Ionisation energy and electron affinity for single layers that contain sulfur

VASP calculations with HSE06 gave the ionisation energy and electron affinity of the 12 single layers that contain sulfur tabulated below. All calculations use structures relaxed earlier with PBEsol.

```
crystal	ionisation energy (eV)	electron affinity (eV)
Pb2SO	4.739	2.73
WSeS	5.728	3.49
Sb2As2Te5S	4.774	4.02
Pt3TeSe3S2	6.143	4.13
Hf3Se5S	6.087	4.80
Hf3SeS5	6.698	4.87
BiSb3S6	6.155	4.90
BiSbS3	6.233	4.94
Sn2SeS3	6.687	5.01
Hf2SnS6	7.136	5.23
TiS2	6.011	5.46
Ti2SeS3	6.704	5.48
```

The electron affinity is largest for Ti2SeS3 and smallest for Pb2SO, at 5.48 eV and 2.73 eV. Where the ionisation energy is higher, the electron affinity is mostly larger as well. Hf3SeS5 and TiS2 run against the tendency. Hf3SeS5 has the higher ionisation energy, 6.698 eV against 6.011 eV, yet the smaller electron affinity, 4.87 eV against 5.46 eV.